Values of band gaps in crystals that contain scandium

For 7 crystals that contain scandium, we calculated the band gaps with LDA, using SIESTA. The results are collected in the table below. All structures were taken from an earlier relaxation with r2SCAN. The mean atomic mass in the table is not a calculated quantity. It follows directly from the chemical formula.

```
crystal            mean atomic mass (u)  band gap (eV)
Sc2PtIr (P4/mmm)                    119            0.0
Sc2SnTe4 (I-4m2)                    103            0.2
ScCuGe (P-62m)                       60            0.0
Y2ScInN4 (I-4m2)                     49            0.7
Y6ScGaN8 (P2/m)                      48            0.2
Sc2Al2In3N7 (R3m)                    42            1.6
YSc2AlInN5 (C2/m)                    39            1.0
```

Crystals with a larger band gap mostly show a lower mean atomic mass, although not every pair need follow this. One departure concerns Sc2SnTe4 and ScCuGe. With 0.2 eV, Sc2SnTe4 has a larger band gap than ScCuGe with 0.0 eV, but its mean atomic mass is higher: 103 u compared with 60 u.

As is common with LDA, the calculated band gaps tend to be smaller than those found in measurements. Whether all of these crystals can actually be made is not something these calculations can answer, and some of them are purely hypothetical.